### Table of band gaps for crystals of four elements

This table lists the band gaps of 14 crystals of four elements, which I calculated with PW91 in ABINIT. The geometries were relaxed with r2SCAN in a separate step before I ran these calculations. The mean atomic mass follows from the chemical formula alone, so it is not a computed result. The band gaps here come from PW91, and they are usually smaller than what is measured.

\begin{tabular}{lrr}
\hline
crystal & mean atomic mass (u) & band gap (eV) \\
\hline
TaNb2WMo (Amm2) & 129.31 & 0.000 \\
Cs2AgSbI6 (Fm-3m) & 125.69 & 0.359 \\
Cs2AgSbBr6 (Fm-3m) & 97.49 & 0.795 \\
TaSiSnC (Pmm2) & 84.94 & 0.000 \\
Ti2AlW2C3 (P3m1) & 65.80 & 0.000 \\
Ti3TaSi3Ge (Pm) & 60.18 & 0.000 \\
Rb4B4Se9S3 (P1) & 59.60 & 1.676 \\
SnGeSiC (Pmm2) & 57.86 & 0.000 \\
MgHf2ZnO6 (R3) & 54.27 & 4.354 \\
CsRbAs2O4 (Pmc2\_1) & 54.03 & 3.903 \\
Rb4B4Se5S7 (P1) & 50.22 & 1.903 \\
Ge2SnS4O2 (P1) & 47.13 & 1.449 \\
Rb2B2SeS5 (P2\_1) & 43.18 & 2.085 \\
Na2TaNbO6 (Pmm2) & 41.58 & 2.246 \\
\hline
\end{tabular}

As a rule, the mean atomic mass is lower where the band gap is larger, though not in every case. This does not hold for Cs2AgSbBr6 and SnGeSiC: Cs2AgSbBr6 has the larger band gap of the two, 0.795 eV against 0.000 eV, and still the higher mean atomic mass, 97.49 u against 57.86 u. The 4 crystals that contain oxygen have a mean band gap of 2.988 eV, the others one of 0.682 eV.